For 10 films with (010) faces, the table gives the density of states near the Fermi level and surface energy. These are calculated values, obtained with PBEsol in VASP.

| crystal | crystal structure | film | DOS within 0.2 eV of the Fermi level (states/eV per atom) | surface energy (J/m²) |
|---|---|---|---|---|
| TiNi2Pt2Mo(010) | Cm | 8.2 Å | 0.85 | 2.6 |
| ZrHf2C3(010) | Immm | 6.9 Å | 0.18 | 1.9 |
| Al2Cu(010) | Cmcm | 17.5 Å | 0.35 | 1.3 |
| Ti3MoN2(010) | Imm2 | 6.2 Å | 1.00 | 2.1 |
| Ta2Si3Ge(010) | Amm2 | 7.0 Å | 0.64 | 2.3 |
| Al6Ni5Cu(010) | Cmmm | 6.1 Å | 0.48 | 1.8 |
| RhWS2O2(010) | Cmmm | 12.0 Å | 0.65 | 0.7 |
| Fe4Ni(010) | Fmmm | 7.8 Å | 1.06 | 2.7 |
| Ta4V(010) | Fmmm | 4.6 Å | 1.43 | 2.5 |
| CuSe2(010) | Pnnm | 9.2 Å | 0.48 | 0.3 |

The density of states near the Fermi level ranges from 0.18 states/eV per atom for ZrHf2C3(010) up to 1.43 states/eV per atom for Ta4V(010). In most of the table, the surface energy grows with the density of states near the Fermi level, so that a higher density of states near the Fermi level tends to come with a higher surface energy. RhWS2O2(010) and ZrHf2C3(010) go against the tendency. Although the density of states near the Fermi level of RhWS2O2(010) is higher (0.65 states/eV per atom versus 0.18 states/eV per atom), its surface energy is lower than that of ZrHf2C3(010) (0.7 J/m² versus 1.9 J/m²). If we take the 3 crystals that contain copper, their density of states near the Fermi level averages 0.44 states/eV per atom. For the rest of the table the average is 0.83 states/eV per atom.